### Crystals that contain zirconium: densities of states near the Fermi level

For 9 crystals that contain zirconium, the following table gives the densities of states near the Fermi level as calculated with LDA in GPAW 26.7.0. The structures used here come from an earlier relaxation with PBE. The mean atomic mass is not a result of the calculations. It follows directly from the formula.

| crystal | structure | DOS within 0.2 eV of the Fermi level (states/eV per atom) | mean atomic mass (u) |
|---|---|---|---|
| ZrTi3Si2Ge2 | Pmm2 | 0.506 | 54.53 |
| ZrAl2Pb | Pmm2 | 0.469 | 88.10 |
| ZrSnTe | P4/nmm | 0.263 | 112.51 |
| ZrNiP2 | P4/nmm | 0.419 | 52.97 |
| ZrAl2 | Fddd | 0.847 | 48.40 |
| ZrSb2 | Fddd | 0.678 | 111.58 |
| Zr2CrB2 | P4/mbm | 0.736 | 51.21 |
| ZrMoCN | P3m1 | 0.733 | 53.30 |
| ZrHf2CN2 | P3m1 | 0.282 | 81.37 |

Of all the crystals in the table, ZrAl2 has the highest density of states near the Fermi level at 0.847 states/eV per atom, while ZrSnTe has the lowest density of states near the Fermi level at 0.263 states/eV per atom. As a rule of thumb, the mean atomic mass tends to be lower where the density of states near the Fermi level is higher. There are exceptions. Not all crystals follow this pattern. The density of states near the Fermi level is higher for ZrSb2 (0.678 states/eV per atom) than for ZrNiP2 (0.419 states/eV per atom), whereas the mean atomic mass of ZrSb2 (111.58 u) is higher than that of ZrNiP2 (52.97 u).